Each row of the table corresponds to one of 13 crystals of four elements and gives its formation energy, volume per atom and density. The values were calculated with PBEsol using VASP.

| crystal | structure | formation energy (eV/atom) | volume per atom (Å³) | density (g/cm³) |
|---|---|---|---|---|
| Ba2NbBiO6 | Amm2 | -2.498 | 16.6 | 6.711 |
| Ca2Ga2HgO6 | R-3m | -1.698 | 16.1 | 4.836 |
| La2TiCoS6 | P4/mmm | -1.434 | 18.8 | 5.090 |
| LiLaW2S8 | I-4 | -0.782 | 23.1 | 4.616 |
| LiGaTeS | Aem2 | -0.744 | 24.3 | 4.037 |
| Al2Ga9InN12 | Cm | -0.714 | 11.5 | 5.799 |
| SrTiNi2Sb2 | R3m | -0.626 | 20.7 | 6.634 |
| MgCd2HgTe4 | Cm | -0.425 | 34.1 | 5.843 |
| Li4Cu4As3P | Amm2 | -0.400 | 14.6 | 5.112 |
| AlCoNiRe | P4mm | -0.293 | 11.9 | 11.563 |
| Ge2Sn2TeSe3 | P4/mmm | -0.252 | 25.2 | 6.161 |
| GaIn5As2P4 | P1 | -0.216 | 25.3 | 5.021 |
| In4Sb2AsP | P-42m | -0.100 | 30.6 | 5.488 |

The density is highest for AlCoNiRe, with 11.563 g/cm³, and lowest for LiGaTeS, with 4.037 g/cm³. In this table, the formation energy and the density show no clear relation to each other.